**Computed defect formation energy, density of states near the Fermi level and outward shift of the neighbours for a set of point defects in crystals that contain nitrogen**

The table below lists the defect formation energy, density of states near the Fermi level and outward shift of the neighbours of 9 point defects in crystals that contain nitrogen, all calculated with PBE in VASP 6.6.1.

| crystal | crystal structure | defect | defect formation energy (eV) | DOS within 0.4 eV of the Fermi level (states/eV per atom) | mean outward shift of neighbours (Å) |
|---|---|---|---|---|---|
| TaNbN2 | Pmm2 | Nb-on-Ta antisite, cell of 32 atoms | -0.043 | 0.1 | 0.010 |
| Zn3BN3 | P4/mmm | B vacancy, cell of 27 atoms | 4.316 | 0.3 | 0.360 |
| TaWN2 | Imm2 | N vacancy, cell of 31 atoms | 1.524 | 0.3 | -0.018 |
| TiMoN2 | P-6m2 | Ti vacancy, cell of 35 atoms | 2.352 | 0.3 | 0.084 |
| Hf3TiN4 | Pm-3m | Hf-on-Ti antisite, cell of 32 atoms | -0.137 | 0.3 | 0.005 |
| HfTi2N3 | P-3m1 | Hf-on-Ti antisite, cell of 24 atoms | 0.035 | 0.4 | 0.030 |
| TaMoN2 | P-3m1 | Ta-on-Mo antisite, cell of 36 atoms | -1.216 | 0.4 | -0.003 |
| MgRuN2 | R3m | Mg vacancy, cell of 27 atoms | 2.935 | 0.6 | 0.042 |
| Nb4C3N | Fmm2 | N-on-C antisite (site 1 of 2), cell of 24 atoms | -2.084 | 0.6 | 0.005 |

On the whole, the outward shift of the neighbours follows the defect formation energy, with crystals of higher defect formation energy mostly showing a larger outward shift of the neighbours. Comparing the N vacancy in TaWN2 with the Hf-on-Ti antisite in Hf3TiN4 shows a departure from the tendency: the N vacancy in TaWN2 has the higher defect formation energy (1.524 eV versus -0.137 eV) but the smaller outward shift of the neighbours (-0.018 Å versus 0.005 Å). At 0.360 Å, the outward shift of the neighbours of the B vacancy in Zn3BN3 is largest among these crystals, and at -0.018 Å, that of the N vacancy in TaWN2 is smallest.

Defect energies are stated for neutral defects, with atoms exchanged with the pure elements.